Calculated formation energy and mean nearest-neighbour distance across crystals of space group P-6m2

Calculations with PBEsol in VASP supply the formation energy and mean nearest-neighbour distance of 15 crystals of space group P-6m2, which the following table sets side by side.

| crystal | formation energy (eV/atom) | mean nearest-neighbour distance (Å) |
|---|---|---|
| LaRu3SiSb | −0.43 | 2.62 |
| Ta4RuN5 | −0.90 | 2.17 |
| Ru6WMo | −0.06 | 2.67 |
| Cu4Te3Se | −0.02 | 2.63 |
| Ti2P4Te | 0.06 | 2.39 |
| BaSrSn2S6 | −1.00 | 2.71 |
| TaNi6W | −0.22 | 2.50 |
| VW2N3 | −0.71 | 2.13 |
| Y4As2Te3 | −0.96 | 2.97 |
| Ti4AlCoN2 | −1.17 | 2.21 |
| Cu3Te2Se | 0.02 | 2.47 |
| Eu2CuAgSb2 | −0.74 | 2.86 |
| Be4CuAs3 | 0.37 | 2.40 |
| In3Ni6Cu2Ag | 0.10 | 2.50 |
| InAgSn2 | 0.05 | 2.88 |

The formation energy ranges from −1.17 eV/atom for Ti4AlCoN2 up to 0.37 eV/atom for Be4CuAs3. Knowing the mean nearest-neighbour distance of a crystal here tells us little about its formation energy. The 3 crystals that contain nitrogen have a mean formation energy of −0.93 eV/atom, while the others average −0.24 eV/atom. Eu2CuAgSb2 and InAgSn2 have nearly the same mean nearest-neighbour distance, 2.86 Å and 2.88 Å, but clearly different formation energies, −0.74 eV/atom and 0.05 eV/atom.